The following entries cover 9 crystals that contain oxygen. Their effective electron mass and minimum direct gap are calculated values, obtained with GLLB-SC in GPAW 26.7.0. The calculations start from structures relaxed beforehand with PBEsol. The column of mean atomic mass is fixed by the formula of each crystal and is not a computed result.

```
crystal           mean atomic mass (u)  electron mass (mₑ)  minimum direct gap (eV)
AlBiO3 (R3m)                     56.79                0.35                    5.084
SnO2 (C2/c)                      50.24                0.35                    3.401
HfSi2GeO8 (Imm2)                 36.27                0.42                    5.104
CaMoO4 (I4_1/a)                  33.34                3.84                    5.470
SiGeO4 (C222_1)                  27.45                0.59                    7.710
SiGeO4 (I-4)                     27.45                0.61                    8.381
Al2O3 (P3_121)                   20.39                0.47                    7.191
AlPO4 (I-4)                      20.33                0.61                   10.269
BeSO4 (I-4)                      17.51                0.65                   11.479
```

On the whole, the effective electron mass is larger where the minimum direct gap is larger. Compared with CaMoO4, SiGeO4 (I-4) has the larger minimum direct gap (8.381 eV against 5.470 eV) and yet the smaller effective electron mass (0.61 mₑ against 3.84 mₑ).